This table covers 7 crystals of space group R-3 that contain chlorine. For each crystal it gives the lattice parameter c and net spin moment per atom. The values come from calculations with rev-vdW-DF2, run in VASP.

```
crystal    c (Å)  net moment per atom (μB)
ReCl6     16.239                       0.1
Ag2ReCl6  16.745                       0.3
MnCl3     16.945                       1.0
VCl3      17.178                       0.5
FeCl3     17.234                       1.2
TiCl3     17.465                       0.2
NiCl2O8   21.394                       0.2
```

The lattice parameter c does not follow the net spin moment per atom in any clear way here. The net spin moment per atom ranges from 0.1 μB for ReCl6 to 1.2 μB for FeCl3.